Volume per atom and formation energy for a set of crystals that contain indium

The table lists the volume per atom and formation energy of 11 crystals that contain indium, calculated with PBE in CP2K.

```
crystal,volume per atom (Å³),formation energy (eV/atom)
Li2ScInO4 (I-4m2),11.04,-2.3275
InI (Cmcm),39.69,-0.6523
Zr4AlIn (P-6m2),21.76,-0.3022
In6AsP5 (Cm),27.14,-0.2562
Zn2GaInNi4 (Pmmm),13.21,-0.1897
AlIn2Sb2As (Cm),32.16,-0.1628
GaIn2 (P-62m),25.00,0.0322
GaIn3Ag3Sb (Pm),23.89,0.0429
In3Ag3BiSb (Pm),25.74,0.0498
InBSbP (P3m1),22.48,0.1467
InBC (P6_3/mmc),12.67,0.4394
```

The volume per atom does not follow the formation energy in any clear way here. The volume per atom is largest for InI and smallest for Li2ScInO4, at 39.69 Å³ and 11.04 Å³.